The following table presents calculated values of the maximum shift of a host atom, maximum gap near the Fermi level and outward shift of the neighbours for 10 arsenic vacancies in crystals that contain arsenic. The calculations were performed in GPAW with PBE.

| crystal | crystal structure | defect | max. shift of a host atom (Å) | max. gap near the Fermi level (eV) | mean outward shift of neighbours (Å) |
|---|---|---|---|---|---|
| GaAlAs2 | R3m | As vacancy (next to 1 Al and 3 Ga), cell of 27 atoms | 0.383 | 0.882 | -0.2 |
| LiBeAs | P4/nmm | As vacancy, cell of 47 atoms | 0.179 | 0.869 | -0.1 |
| LiGaAsI | R3m | As vacancy, cell of 27 atoms | 0.690 | 0.659 | 0.0 |
| GaAs | I-4m2 | As vacancy, +1% biaxial strain in the (001) plane, cell of 31 atoms | 0.519 | 0.614 | -0.1 |
| Cu6Hg3As4S12 | R3 | As vacancy (site 2 of 2), cell of 24 atoms | 0.248 | 0.509 | 0.0 |
| Ga3InAs4 | P-43m | As vacancy, cell of 31 atoms | 0.917 | 0.485 | -0.2 |
| Al3Ga5As8 | Cm | As vacancy (site 5 of 8), cell of 31 atoms | 0.762 | 0.360 | -0.2 |
| Al2Ga3As5 | Imm2 | As vacancy (site 2 of 3), cell of 29 atoms | 0.372 | 0.310 | -0.2 |
| Ga3AlAs4 | Pm | As vacancy (site 2 of 4), cell of 31 atoms | 0.554 | 0.270 | -0.2 |
| RuOsAs4 | P2/m | As vacancy (next to 1 As, 1 Os and 2 Ru), cell of 23 atoms | 0.283 | 0.250 | 0.2 |

There is no evident relation in this table between the maximum shift of a host atom of a crystal and its maximum gap near the Fermi level. Of the crystals in the table, the As vacancy in GaAlAs2 has the largest maximum gap near the Fermi level (0.882 eV) and the As vacancy in RuOsAs4 the smallest (0.250 eV).